Minimum direct gap and volume per atom across crystals of space group Imm2

Calculated minimum direct gap and volume per atom for 16 crystals of space group Imm2 follow. Method: r2SCAN+D3(BJ), program: VASP 6.6.1.

| crystal | minimum direct gap (eV) | volume per atom (Å³) |
|---|---|---|
| NaLiC2 | 3.828 | 14.72 |
| AlB7N8 | 3.251 | 9.65 |
| GaB3N4 | 2.575 | 10.43 |
| Na2Bi2SO3 | 1.905 | 19.65 |
| AgNO2 | 1.735 | 12.92 |
| Mo2SeS3 | 1.287 | 18.52 |
| Mo2Se3S | 1.208 | 19.82 |
| VReMo2S8 | 1.197 | 17.52 |
| AlB3As2N2 | 1.182 | 15.01 |
| Al3Sb2P | 1.122 | 25.80 |
| Mo2TeSe3 | 0.957 | 21.73 |
| Ga3SbAsP | 0.723 | 23.43 |
| WMo3Te2S6 | 0.716 | 20.01 |
| Hf2SeS3 | 0.603 | 22.85 |
| Ga6InSb7 | 0.348 | 29.24 |
| In3Sb2P | 0.146 | 31.25 |

As a rule, the minimum direct gap is smaller in crystals whose volume per atom is larger. Compare Na2Bi2SO3 and AlB3As2N2: volume per atom is 19.65 Å³ and 15.01 Å³, minimum direct gap is 1.905 eV and 1.182 eV. So Na2Bi2SO3 has the larger volume per atom but the larger minimum direct gap. With volume per atom of 14.72 Å³ and 15.01 Å³, NaLiC2 and AlB3As2N2 are near twins in that respect. In minimum direct gap they differ: 3.828 eV and 1.182 eV. For the 4 crystals that contain antimony, the mean volume per atom comes to 27.43 Å³. The other crystals give 16.90 Å³.